The table lists the distance to the site's neighbours and change in volume per atom of 11 point defects in crystals that contain tungsten. All values were calculated with r2SCAN+D3(BJ) in the unnamed plane-wave code.

\begin{tabular}{lrrrr}
\hline
crystal & crystal structure & defect & mean distance to neighbours (Å) & change in volume (\%) \\
\hline
WMoSe2S2 & Pm & N-doped, cell of 24 atoms & 1.9972 & -1.05 \\
W2Se3S & P3m1 & N-doped, cell of 24 atoms & 2.0041 & -1.16 \\
TaWMoS6 & P3m1 & N-doped, cell of 36 atoms & 2.0092 & -0.93 \\
WMoS4 & P-3m1 & P-doped, cell of 48 atoms & 2.4069 & -0.44 \\
ReWMo2Se8 & Imm2 & 12.5\% P & 2.4097 & -4.05 \\
NbWTeSe3 & P3m1 & P-doped, cell of 24 atoms & 2.4156 & -0.18 \\
WS2 & P6\_3/mmc & Y-doped, cell of 24 atoms & 2.5773 & 4.20 \\
WSe2 & P6\_3/mmc & Li-doped, cell of 54 atoms & 2.5818 & 0.48 \\
Ta2W2TeS7 & P3m1 & Nb-doped, cell of 48 atoms & 2.5888 & 0.58 \\
WMoSeS3 & P3m1 & Bi-doped, cell of 24 atoms & 2.6240 & 5.47 \\
Hf3W3Sb2 & R32 & 12.5\% Ge & 2.8935 & -0.79 \\
\hline
\end{tabular}

As a rule, a larger change in volume per atom comes with a larger distance to the site's neighbours here, with some exceptions. Y-doped WS2 and Hf3W3Sb2 with 12.5% Ge are an exception. Y-doped WS2 has a larger change in volume per atom than Hf3W3Sb2 with 12.5% Ge (4.20 % and −0.79 %), but a smaller distance to the site's neighbours (2.5773 Å and 2.8935 Å). By change in volume per atom, Bi-doped WMoSeS3 comes out on top with 5.47 % and ReWMo2Se8 with 12.5% P at the bottom with −4.05 %.